Point defects in crystals that contain iridium, outward shift of the neighbours and defect formation energy

The table below lists 16 point defects in crystals that contain iridium with their outward shift of the neighbours and defect formation energy. All values were calculated with PET-OMat-S in UPET 0.3.1.

```
crystal      crystal structure                                                                 defect  mean outward shift of neighbours (Å)  defect formation energy (eV)
Lu2AgIrBi2                 R3m                                    Lu-on-Ir antisite, cell of 24 atoms                                   0.2                           3.7
Ti3Ir3Si2Ge                P-6            Ir-on-Si antisite (next to 6 Ir and 3 Ti), cell of 27 atoms                                   0.1                           1.3
LiAl2Ir                Heusler                                           Ir vacancy, cell of 31 atoms                                   0.1                           3.1
Al3CuIrMo3                P3m1                                    Ir-on-Cu antisite, cell of 32 atoms                                   0.0                          -2.1
TaIr3               Cu3Au type                                           Ta vacancy, cell of 31 atoms                                   0.0                           2.1
AlInIr6                 P4/mmm            Al-on-Ir antisite (next to 4 Al and 8 Ir), cell of 32 atoms                                   0.0                          -1.5
Al4CuPtIr2                  Pm                                           Cu vacancy, cell of 31 atoms                                   0.0                           0.8
Zr2PtIr3Si4              P-4m2                                    Ir-on-Zr antisite, cell of 40 atoms                                   0.0                           3.5
Cu7Ir                   P4/mmm                             Cu vacancy (site 2 of 4), cell of 31 atoms                                   0.0                           1.1
PtIr                      R-3m                                           Ir vacancy, cell of 31 atoms                                   0.0                           1.1
IrBiO4                    C2/c                                    Ir-on-Bi antisite, cell of 36 atoms                                  -0.1                           2.9
Co2Ir                     Immm  Ir vacancy, +4.5% biaxial strain in the (010) plane, cell of 23 atoms                                  -0.1                           2.0
PtIrSi2                 P2_1/m                                           Ir vacancy, cell of 31 atoms                                  -0.1                           2.4
Ni2PtIrSi4                  Pm                                    Ni-on-Pt antisite, cell of 32 atoms                                  -0.1                           0.5
CoIrSi2                   P2_1                                           Ir vacancy, cell of 31 atoms                                  -0.1                           1.2
In2Ir             antifluorite                                    Ir-on-In antisite, cell of 24 atoms                                  -0.1                           1.2
```

Looking at the defect formation energy column, the values range from -2.1 eV for the Ir-on-Cu antisite in Al3CuIrMo3 up to 3.7 eV for the Lu-on-Ir antisite in Lu2AgIrBi2. For these crystals, the outward shift of the neighbours and the defect formation energy appear to be unrelated. Averaged over the 3 crystals that contain copper, the defect formation energy is -0.1 eV. For the remaining crystals the mean is 1.8 eV.

These are neutral defects. Their energies are calculated for atoms exchanged with the pure elements.